# Effective hole mass, band gap and effective electron mass of crystals of four elements

The table that follows gathers 11 crystals of four elements together with their effective hole mass, band gap and effective electron mass. The values are not measured but calculated, with LDA as implemented in GPAW. I did not relax the structures with the method used for the properties but beforehand, with PBE. The mean atomic mass is derived from the formula of each crystal and not from the calculations.

\begin{tabular}{lrrrr}
\hline
crystal & hole mass (mₑ) & band gap (eV) & electron mass (mₑ) & mean atomic mass (u) \\
\hline
CdPbTeSe (P3m1) & 0.5 & 0.4 & 0.2 & 131.55 \\
GaInHgTe4 (I-4) & 0.1 & 0.5 & 0.1 & 127.93 \\
LiInTeSe (I2\_12\_12\_1) & 0.4 & 1.3 & 0.2 & 82.08 \\
ZnCd4HgS6 (Cm) & 0.2 & 0.5 & 0.1 & 75.66 \\
MgCd2Se2S (I-4m2) & 0.3 & 1.0 & 0.1 & 73.19 \\
Al2Ga4As3P3 (Cm) & 0.2 & 1.0 & 0.2 & 54.21 \\
AlGa2InP4 (Pm) & 0.2 & 1.1 & 0.2 & 50.64 \\
B4Sb2AsP (P-42m) & 0.3 & 0.8 & 0.3 & 49.08 \\
Li2TaNbO6 (R-3) & 1.7 & 2.7 & 0.6 & 38.37 \\
AlGa2InO6 (Cm) & 5.3 & 1.5 & 0.2 & 37.72 \\
Li2TaOF5 (P3\_1) & 3.2 & 4.6 & 7.2 & 33.98 \\
\hline
\end{tabular}

Looking down the table, I see that the crystals with a larger band gap mostly show a lower mean atomic mass. I note an exception in LiInTeSe and B4Sb2AsP. Although LiInTeSe has a larger band gap (1.3 eV) than B4Sb2AsP (0.8 eV), its mean atomic mass of 82.08 u is higher than the 49.08 u found for B4Sb2AsP. Of the crystals in the table, Li2TaOF5 has the largest band gap, 4.6 eV, and CdPbTeSe the smallest, 0.4 eV.